**Band gaps across crystals of space group P4/m that contain oxygen**

Here are 6 crystals of space group P4/m that contain oxygen. We calculated their band gaps with PBEsol, using CP2K 2026.2. One column doesn't come from the calculations: the mean atomic mass. You get that from the formula.

```
crystal    mean atomic mass (u)  band gap (eV)
Li2HfWO6                     47           2.21
Li2WSnO6                     41           2.13
Li2TaNbO6                    38           2.00
Na2TaNbO6                    42           1.91
Li2WSiO6                     32           1.69
Li2TiWO6                     34           1.52
```

The band gap runs from 1.52 eV for Li2TiWO6 up to 2.21 eV for Li2HfWO6. Now compare the band gap with the mean atomic mass. A larger band gap mostly comes with a higher mean atomic mass. The trend isn't perfect. Compare Li2WSnO6 with Na2TaNbO6. Band gap: 2.13 eV and 1.91 eV. Mean atomic mass: 41 u and 42 u. So Li2WSnO6 has the larger band gap, but its mean atomic mass is lower.